Computed mean nearest-neighbour distance and ionisation energy across films that contain zinc

For 13 films that contain zinc, we calculated the mean nearest-neighbour distance and ionisation energy with r2SCAN as implemented in VASP 6.6.1.

\begin{tabular}{lrrrr}
\hline
crystal & crystal structure & film & mean nearest-neighbour distance (Å) & ionisation energy (eV) \\
\hline
ZnHgTeSe(11-20) & R3m & 4.3 Å & 2.491 & 5.63 \\
MgZn4S5(11-20) & R3m & 7.8 Å & 2.286 & 6.41 \\
Zn2CdHg3Te6(010) & Cm & 6.7 Å & 2.676 & 5.61 \\
ZnCd4Te4Se(11-20) & R3m & 6.7 Å & 2.685 & 5.57 \\
Zn5SeS4(100) & Imm2 & 7.7 Å & 2.288 & 6.25 \\
ZnCd2TeSe2(11-20) & P3m1 & 4.4 Å & 2.517 & 5.87 \\
InGaZnO4(11-20) & R3m & 6.6 Å & 1.937 & 6.51 \\
ZnS(110) & zinc blende & 5.7 Å & 2.275 & 6.23 \\
ZnAlSbTe(11-20) & R3m & 4.3 Å & 2.599 & 5.50 \\
Zn5TeS4(100) & I-4m2 & 5.9 Å & 2.318 & 5.24 \\
CdZnS2(110) & I-42d & 4.0 Å & 2.306 & 6.32 \\
Zn2CdSe3(11-20) & P3m1 & 4.1 Å & 2.411 & 6.07 \\
Zn4HgTe5(11-20) & R3m & 4.4 Å & 2.591 & 5.55 \\
\hline
\end{tabular}

Of all crystals listed, ZnCd4Te4Se(11-20) has the largest mean nearest-neighbour distance (2.685 Å), while InGaZnO4(11-20) has the smallest mean nearest-neighbour distance (1.937 Å). Crystals with a higher ionisation energy tend to have a smaller mean nearest-neighbour distance. The tendency does not hold for Zn2CdHg3Te6(010) and Zn5TeS4(100). Although Zn2CdHg3Te6(010) has a higher ionisation energy, 5.61 eV compared with 5.24 eV, its mean nearest-neighbour distance of 2.676 Å is larger than the 2.318 Å of Zn5TeS4(100).